Results for crystals that contain carbon: elastic constant C13, Young's modulus and bulk modulus

We calculated the elastic constant C13, Young's modulus and bulk modulus of 9 crystals that contain carbon with MACE-MPA-0 in MACE and give the results in the table.

| crystal | C13 (GPa) | Young's modulus (GPa) | bulk modulus (GPa) |
|---|---|---|---|
| MgSiSeC (R3m) | 27.4 | 37 | 48.34 |
| Ti4In2CN (P-3m1) | 76.1 | 205 | 143.94 |
| HfTa6SiC4 (P-6m2) | 191.8 | 225 | 262.13 |
| HfTa3As2C2 (P3m1) | 178.5 | 227 | 226.76 |
| TaC (WC type) | 175.4 | 243 | 301.24 |
| TiTa4NbC2N4 (P3m1) | 162.9 | 265 | 308.66 |
| TiMoCN (P4mm) | 145.7 | 358 | 293.39 |
| ZrTiC2 (P4/mmm) | 105.9 | 416 | 235.82 |
| Ta2Nb2VC5 (R3m) | 225.9 | 487 | 332.56 |

The elastic constant C13 and the bulk modulus tend to go together. A higher elastic constant C13 usually comes with a higher bulk modulus. This does not hold for HfTa6SiC4 against TiTa4NbC2N4. With 191.8 GPa its elastic constant C13 is higher than the 162.9 GPa of TiTa4NbC2N4, but its bulk modulus is lower: 262.13 GPa compared with 308.66 GPa. Taking only the 5 crystals that contain tantalum, the mean elastic constant C13 comes to 186.9 GPa, against 88.8 GPa for the remaining ones.